For 9 point defects in crystals that contain selenium, the distance to the site's neighbours, substitution energy and maximum gap near the Fermi level given here were obtained from r2SCAN+D3(BJ) calculations carried out with the unnamed code.

```
crystal       crystal structure                      defect  mean distance to neighbours (Å)  substitution energy (eV)  max. gap near the Fermi level (eV)
WSe2                   P6_3/mmc  Ir-doped, cell of 24 atoms                           2.5651                       3.0                                0.22
MoSe2                  P6_3/mmc  Cu-doped, cell of 24 atoms                           2.5233                       4.6                                0.36
In2SeS                      R3m   P-doped, cell of 32 atoms                           2.5048                       2.1                                0.65
SnSe2                 CdI2 type  Rh-doped, cell of 27 atoms                           2.5083                       0.1                                0.73
ZrSeS                      C2/m   P-doped, cell of 36 atoms                           2.5490                       2.8                                0.79
BiSbTeSe2                   R3m   P-doped, cell of 35 atoms                           3.0184                       1.2                                0.80
InSe                      P-6m2   Y-doped, cell of 32 atoms                           2.7877                      −1.5                                0.87
Zn2TeSe                      P2   P-doped, cell of 24 atoms                           2.3308                       1.6                                1.00
Mg2Cd3Te3Se2                 Cm  Br-doped, cell of 30 atoms                           2.8743                       0.6                                1.53
```

- The substitution energy ranges from −1.5 eV for Y-doped InSe up to 4.6 eV for Cu-doped MoSe2.
- The substitution energy and the maximum gap near the Fermi level tend to move in opposite directions: where the substitution energy is higher, the maximum gap near the Fermi level is mostly smaller.
- The tendency does not hold for every pair. P-doped Zn2TeSe has the higher substitution energy (1.6 eV against 0.1 eV for Rh-doped SnSe2), yet its maximum gap near the Fermi level of 1.00 eV is larger than that of Rh-doped SnSe2, at 0.73 eV.

The defects are neutral, and their energies refer to atoms exchanged with the pure elements.